# Computed change in volume per atom and distance to the site's neighbours across point defects in crystals that contain phosphorus

The following values of change in volume per atom and distance to the site's neighbours were calculated for 9 point defects in crystals that contain phosphorus with r2SCAN, using GPAW.

| crystal | crystal structure | defect | change in volume (%) | mean distance to neighbours (Å) |
|---|---|---|---|---|
| In6As5P | Pm | Sb-doped, cell of 24 atoms | 1.8 | 2.761 |
| Ga3SbAsP | P3m1 | Hg-doped, cell of 24 atoms | 1.1 | 2.673 |
| Sc3Ir2RuP3 | Amm2 | 16.7% As | 1.5 | 2.616 |
| TaP | I4_1md | 25% Nb | 0.2 | 2.537 |
| AlP | zinc blende | S-doped, cell of 54 atoms | −0.3 | 2.442 |
| GaP | zinc blende | 12.5% Ge | 1.6 | 2.406 |
| Rb3KZnP2 | R3m | 12.5% Se | 2.8 | 2.316 |
| Ga5AsP4 | Imm2 | 10% Si | −0.7 | 2.289 |
| B2PN | P-4m2 | 25% Si | 12.4 | 2.047 |

Sb-doped In6As5P shows the largest distance to the site's neighbours, 2.761 Å, while B2PN with 25% Si shows the smallest distance to the site's neighbours, 2.047 Å. Within this set, the distance to the site's neighbours does not follow the change in volume per atom in any clear way.